The electron affinity, surface energy and mean nearest-neighbour distance reported here for 11 films that contain germanium are calculated values. I obtained them with PBEsol, as implemented in GPAW 26.7.0, and list them in the table.

| crystal | crystal structure | film | electron affinity (eV) | surface energy (J/m²) | mean nearest-neighbour distance (Å) |
|---|---|---|---|---|---|
| SiGeN2O(100) | P2_1 | 9.6 Å | 3.99 | 1.7 | 1.69 |
| MgGeN2(11-20) | R-3m | 7.4 Å | 3.99 | 2.3 | 2.00 |
| Ga2GeS(110) | I-42d | 7.9 Å | 4.01 | 0.6 | 2.41 |
| GeSe(11-20) | R3m | 3.9 Å | 4.07 | 0.3 | 2.57 |
| Ge2TeS(010) | Cm | 13.9 Å | 4.13 | 0.4 | 2.54 |
| GeTe(11-20) | R3m | 10.4 Å | 4.26 | 0.4 | 2.72 |
| Ge4SnTe3Se2(010) | Cm | 6.2 Å | 4.31 | 0.4 | 2.62 |
| Si2Ge5C(11-20) | P3m1 | 3.8 Å | 4.33 | 0.5 | 2.19 |
| GeSe2(110) | I-42d | 8.2 Å | 4.58 | 0.5 | 2.30 |
| Al2Ge2O7(001) | C2/c | 9.1 Å | 4.70 | 1.1 | 1.76 |
| Si2GeC(010) | Cm | 6.8 Å | 4.71 | 1.2 | 1.98 |

I see no systematic connection between the electron affinity and the surface energy in these data.